**The maximum atomic spin moment and density of states near the Fermi level of films that contain cobalt**

The table below lists the maximum atomic spin moment and density of states near the Fermi level of 7 films that contain cobalt, all calculated with PW91 in GPAW. The atomic positions and cell shapes come from an earlier relaxation with PBEsol.

| crystal | crystal structure | film | max. spin moment of an atom (μB) | DOS within 0.2 eV of the Fermi level (states/eV per atom) |
|---|---|---|---|---|
| Al2CoCu(110) | P4/mmm | 8.0 Å | 0.269 | 0.512 |
| FeCoB(110) | Fmmm | 7.1 Å | 2.631 | 0.744 |
| FeCoB2(010) | Pmc2_1 | 3.9 Å | 2.255 | 0.908 |
| FeCo(010) | Cmmm | 4.0 Å | 2.720 | 0.929 |
| Co2CuAg(010) | Cm | 7.7 Å | 1.792 | 0.960 |
| CoCu(11-20) | WC type | 7.4 Å | 1.779 | 1.054 |
| CoIrRu(0001) | – | 13 Å, Co at the surface | 1.771 | 1.267 |

FeCo(010) has the largest maximum atomic spin moment in the table, at 2.720 μB, and Al2CoCu(110) the smallest, at 0.269 μB. Sorting the crystals by density of states near the Fermi level does not bring any clear order to their maximum atomic spin moments. The 3 crystals that contain iron have a mean maximum atomic spin moment of 2.535 μB, compared with 1.403 μB for the rest.